This table collects density, band gap and lattice parameter a for 11 crystals of space group Pmm2 that contain nitrogen, each calculated with optB88-vdW in CP2K 2026.2.

| crystal | density (g/cm³) | band gap (eV) | a (Å) |
|---|---|---|---|
| TaNbN2 | 11.40 | 0.0 | 2.896 |
| AlB3Sb2N2 | 4.39 | 0.0 | 3.412 |
| Zr2TaNbN4 | 9.27 | 0.0 | 3.081 |
| Hf2TaNbN4 | 12.76 | 0.0 | 3.051 |
| Ti2TaNbN4 | 8.65 | 0.0 | 2.962 |
| AlB3As2N2 | 3.48 | 0.4 | 3.159 |
| AlB3P2N2 | 2.30 | 0.6 | 3.053 |
| Ti2BrN2Cl | 3.76 | 0.6 | 3.323 |
| Zr2BrN2Cl | 4.35 | 1.8 | 3.586 |
| Hf2BrN2Cl | 6.95 | 2.3 | 3.529 |
| AlB7N8 | 2.31 | 3.0 | 2.584 |

On the whole, band gap runs against density: where the density is higher, the band gap tends to be smaller. Compare Hf2BrN2Cl with AlB3As2N2. Hf2BrN2Cl has the higher density, 6.95 g/cm³ against 3.48 g/cm³, and still its band gap of 2.3 eV is larger than the 0.4 eV of AlB3As2N2. The series Ti2TaNbN4 8.65 g/cm³, Zr2TaNbN4 9.27 g/cm³, Hf2TaNbN4 12.76 g/cm³ replaces one element by the next one down its group. The density grows at each step. At the top of the range in density stands Hf2TaNbN4 with 12.76 g/cm³. At the bottom stands AlB3P2N2 with 2.30 g/cm³. Split by whether they contain niobium, the crystals differ in mean density: 10.52 g/cm³ for those 4, 3.93 g/cm³ for the others.